A table of crystals of three elements with their mean nearest-neighbour distance and maximum atomic spin moment

For 14 crystals of three elements, the mean nearest-neighbour distance and maximum atomic spin moment given below were calculated with PBEsol using VASP.

```
crystal   structure  mean nearest-neighbour distance (Å)  max. spin moment of an atom (μB)
La2NiO4        Cmce                                 2.14                               0.4
MnFeSi4        I422                                 2.40                               1.0
TaMn2B6      P6/mmm                                 1.92                               1.7
Co2Pd5Pt         Pm                                 2.60                               2.0
Al2FeCo3      P-3m1                                 2.42                               2.7
Fe3Ni2Pt       Cmmm                                 2.50                               2.7
KCrO2          C2/m                                 2.17                               2.7
Mn3PtN        P-4m2                                 2.06                               2.8
NdNi2Si2     I4/mmm                                 2.45                               2.9
SrMn2Sb2      P-3m1                                 2.74                               3.2
Ga2FeO4      spinel                                 1.99                               3.5
MnRh2Ge     Heusler                                 2.60                               3.6
MnIn2O4      spinel                                 2.10                               4.4
Dy2Hf2O7      Fd-3m                                 2.11                               4.8
```

The mean nearest-neighbour distance does not follow the maximum atomic spin moment in any clear way here. SrMn2Sb2 has the largest mean nearest-neighbour distance in the table, 2.74 Å, and TaMn2B6 the smallest, 1.92 Å.